# How films with (110) faces compare in surface energy and mean nearest-neighbour distance

For 7 films with (110) faces, we calculated the surface energy and mean nearest-neighbour distance with SevenNet-l3i5, using SevenNet, and gathered the results in the table.

| crystal | crystal structure | film | surface energy (J/m²) | mean nearest-neighbour distance (Å) |
|---|---|---|---|---|
| Co(110) | fcc | 6.2 Å | 2.7 | 2.38 |
| AlGaCo2(110) | P4/mmm | 8.1 Å | 1.6 | 2.45 |
| ZnNi(110) | P4/mmm | 5.8 Å | 1.4 | 2.48 |
| AlPt(110) | CsCl type | 19.7 Å | 0.8 | 2.63 |
| LaTe(110) | rock salt | 11.3 Å | 0.6 | 3.19 |
| Sn4PbSe5(110) | I4/mmm | 9.0 Å | 0.2 | 2.96 |
| CuI(110) | zinc blende | 19.0 Å | 0.1 | 2.59 |

Of all the crystals here, Co(110) has the highest surface energy (2.7 J/m²) and CuI(110) the lowest (0.1 J/m²). The surface energy generally moves against the mean nearest-neighbour distance. Crystals with a larger mean nearest-neighbour distance mostly show a lower surface energy, even if not all of them do. The trend does not hold for LaTe(110) and CuI(110). With 3.19 Å against 2.59 Å, LaTe(110) is the one whose mean nearest-neighbour distance is larger, but its surface energy is higher (0.6 J/m² against 0.1 J/m²).